## Density, mean nearest-neighbour distance and band gap of crystals that contain nitrogen: calculated values

The table below gives the density, mean nearest-neighbour distance and band gap of 7 crystals that contain nitrogen, calculated with WC in SIESTA 5.4.2.

```
crystal   structure  density (g/cm³)  mean nearest-neighbour distance (Å)  band gap (eV)
Ba2H3NO6      P-62m              4.2                               1.3788            2.4
Sc3InN4        R-3m              5.5                               2.2498            0.6
ScGaN2       P4/mmm              5.6                               2.1907            0.0
Ge3N4         Fd-3m              6.4                               1.9438            1.9
Zr3Sn3N8       R-3m              6.4                               2.1201            1.7
ZrNb5N6        Cmmm              8.2                               2.1897            0.0
TiTaCN       P4/mmm             10.3                               2.1666            0.0
```

There is a general tendency for the mean nearest-neighbour distance to be smaller where the band gap is larger. This does not hold for Sc3InN4 and ZrNb5N6. The band gap of Sc3InN4 is larger, at 0.6 eV against 0.0 eV, but its mean nearest-neighbour distance is larger, at 2.2498 Å against 2.1897 Å. As a rule, the band gaps from WC fall below the measured values.